## Films that contain sodium: minimum direct gap, electron affinity, surface energy and ionisation energy

Each of the 8 films that contain sodium below appears with its minimum direct gap, electron affinity, surface energy and ionisation energy, computed with PBEsol in VASP.

```
crystal	crystal structure	film	minimum direct gap (eV)	electron affinity (eV)	surface energy (J/m²)	ionisation energy (eV)
NaPF6(001)	Fm-3m	3.9 Å	7.19	1.95	0.104	9.117
Na2BrCl(110)	P4/mmm	5.8 Å	4.71	1.99	0.142	6.691
KNaF2(11-20)	R-3m	3.5 Å	5.04	1.06	0.369	6.096
NaTlF2(11-20)	R-3m	3.5 Å	4.16	1.80	0.166	5.962
NaLiSb2Se4(010)	Cm	11.5 Å	0.43	4.39	0.178	4.815
NaSnSb(10-10)	P6_3mc	3.7 Å	0.73	4.10	0.438	4.621
KNaLi2Te2(110)	Pmma	7.0 Å	1.78	2.67	0.380	4.452
NaLaO2(001)	I4_1/amd	14.2 Å	2.14	1.10	0.509	3.233
```

There is a tendency for the ionisation energy to be lower where the surface energy is higher. For KNaF2(11-20) and NaTlF2(11-20), the tendency is reversed. Although KNaF2(11-20) has the higher surface energy (0.369 J/m² against 0.166 J/m²), its ionisation energy of 6.096 eV is higher than that of NaTlF2(11-20), 5.962 eV. Of all entries, NaLaO2(001) has the highest surface energy (0.509 J/m²) and NaPF6(001) the lowest (0.104 J/m²).